### Mean nearest-neighbour distance, density of states near the Fermi level and surface energy for a set of films with (100) faces that contain nitrogen

The table lists the mean nearest-neighbour distance, density of states near the Fermi level and surface energy of 12 films with (100) faces that contain nitrogen. All values were calculated with PBEsol in the unnamed code.

```
crystal         crystal structure    film  mean nearest-neighbour distance (Å)  DOS within 0.2 eV of the Fermi level (states/eV per atom)  surface energy (J/m²)
Zr2N(100)                  rutile  13.4 Å                                2.227                                                       0.81                   2.64
V8N(100)                 P4_2/mnm  17.2 Å                                2.184                                                       1.05                   2.97
Nb4CN2(100)                 I-4m2   8.8 Å                                2.113                                                       0.54                   1.89
ZrHfTi2N2(100)               Cmmm  10.4 Å                                2.110                                                       0.68                   2.24
HfTiN(100)                   Cmmm   3.5 Å                                2.093                                                       0.73                   2.30
TaNb3N4(100)                 Imm2   7.4 Å                                2.090                                                       0.50                   2.93
NbW2CN2(100)                   C2   6.1 Å                                2.072                                                       0.49                   3.49
Ti3CN2(100)                  C2/m  13.5 Å                                2.059                                                       0.34                   3.55
ZrTi4N5(100)                 C2/m  13.1 Å                                2.024                                                       0.37                   2.85
Ti2N(100)                I4_1/amd   8.2 Å                                2.016                                                       0.64                   2.09
Ti4MoN5(100)                 C2/m   8.6 Å                                1.983                                                       0.47                   2.96
AlB2PN2(100)                 Imm2   7.7 Å                                1.546                                                       0.14                   1.59
```

Of all crystals in the table, V8N(100) has the highest density of states near the Fermi level, at 1.05 states/eV per atom. The lowest density of states near the Fermi level belongs to AlB2PN2(100), at 0.14 states/eV per atom. Most crystals with a larger mean nearest-neighbour distance also have a higher density of states near the Fermi level. The rule is not strict. The tendency fails for NbW2CN2(100) and Ti2N(100). Of the two, NbW2CN2(100) has the larger mean nearest-neighbour distance, with 2.072 Å against 2.016 Å. But the density of states near the Fermi level of NbW2CN2(100) is lower: 0.49 states/eV per atom against 0.64 states/eV per atom.